**Crystals of space group Cc, band gaps**

For 8 crystals of space group Cc, we calculated the band gaps with WC, using SIESTA 5.4.2. The results are collected in the following table. The crystal structures had been relaxed with PBEsol before these calculations. No calculation is involved in the mean atomic mass. It is fixed by the formula.

```
crystal   mean atomic mass (u)  band gap (eV)
Si2CSO                      23           2.56
GaAl3N4                     26           3.61
Si3Ge3N8                    30           3.36
Ga2Se3                      75           1.03
TaNb2P3                     77           0.00
BaPBr                       83           0.23
GaAgAsBr                    83           0.00
BaAsBr                      97           0.00
```

In most cases, the crystal with the larger band gap has the lower mean atomic mass. BaPBr and TaNb2P3 go against this tendency. With a band gap of 0.23 eV, BaPBr is above TaNb2P3 (0.00 eV), while the mean atomic mass of BaPBr, 83 u, is higher than that of TaNb2P3, 77 u. The 3 crystals that contain bromine have a mean band gap of 0.08 eV, while the others average 2.11 eV. As a rule, band gaps from WC are smaller than those found by measurement.